# Crystals that contain aluminium, calculated effective hole mass and Young's modulus

This table holds calculated effective hole mass and Young's modulus for 18 crystals that contain aluminium. The calculations used LDA and were run in CP2K. The mean atomic mass needs no calculation. It is fixed by the formula.

```
crystal     structure  mean atomic mass (u)  hole mass (mₑ)  Young's modulus (GPa)
AlGa2InS6          R3                  47.4            0.58                     92
Al2Si2TeS        P2/m                  45.0            0.35                     45
Al4AsP3          P3m1                  34.5            0.37                    117
AlInO3            R3c                  38.0            2.71                    271
AlSb         wurtzite                  74.4            0.23                     80
ScAlSb2O6         R3m                  41.1            1.53                    119
Al2InSb2As         Cm                  81.2            0.13                     79
Al2GaInSb4         Cm                  90.7            0.11                     75
Al3BAs2P2        Pmm2                  37.9            0.30                    135
Al4TeSe2S        P3m1                  53.2            0.30                     47
Al4Sb3As         P3m1                  68.5            0.23                     84
AlBN2            P3m1                  16.5            0.87                    396
ScAlN2         P4/mmm                  25.0            0.29                    446
Al2GaSb2As         Cm                  73.7            0.15                     90
AlBP2             R3m                  24.9            0.34                    186
Al2GaInS6          R3                  43.1            0.62                    117
Al4GaP5          Imm2                  33.3            0.31                    128
Al4Se3S          P3m1                  47.1            0.43                     47
```

ScAlN2 has the highest Young's modulus in the table, at 446 GPa. Al2Si2TeS has the lowest, at 45 GPa. Where the mean atomic mass is higher, the Young's modulus is mostly lower. Compare AlSb with Al2Si2TeS. The mean atomic mass is 74.4 u for AlSb and 45.0 u for Al2Si2TeS. The Young's modulus is 80 GPa for AlSb and 45 GPa for Al2Si2TeS, so AlSb has the higher Young's modulus despite its higher mean atomic mass. The same happens for Al2GaSb2As and Al4Se3S. Of the two, Al2GaSb2As has the higher mean atomic mass (73.7 u vs. 47.1 u). Its Young's modulus is still higher (90 GPa vs. 47 GPa). With 25.0 u and 24.9 u, the mean atomic masses of ScAlN2 and AlBP2 nearly match. Their Young's moduli, 446 GPa and 186 GPa, do not. Averaged over the 3 crystals that contain boron, the Young's modulus is 239 GPa. Over the remaining crystals it is 122 GPa.